For 8 films with (11-20) faces, we calculated band gap and electron affinity with LDA as implemented in GPAW, and the results are collected below. The crystal structures had been relaxed beforehand, using PBEsol.

\begin{tabular}{lrrrr}
\hline
crystal & crystal structure & film & band gap (eV) & electron affinity (eV) \\
\hline
BaSrPI(11-20) & R3m & 6.9 Å & 0.601 & 2.7 \\
AlGaInP3(11-20) & P3m1 & 7.9 Å & 1.250 & 4.4 \\
In2PN(11-20) & R3m & 3.8 Å & 1.583 & 3.9 \\
Hg2AsI(11-20) & R3m & 6.8 Å & 1.584 & 4.1 \\
Ge3Sn(11-20) & P3m1 & 6.2 Å, H-capped & 1.738 & 3.2 \\
Al2GaAs2P(11-20) & P3m1 & 4.0 Å & 1.826 & 4.0 \\
Cd2PI(11-20) & R3m & 4.3 Å & 2.232 & 3.6 \\
MgZnSe2(11-20) & P3m1 & 4.1 Å & 2.985 & 3.5 \\
\hline
\end{tabular}

Knowing the band gap of a crystal here tells you little about its electron affinity. At one end of the electron affinity range we find AlGaInP3(11-20) with 4.4 eV, and at the other end BaSrPI(11-20) with 2.7 eV.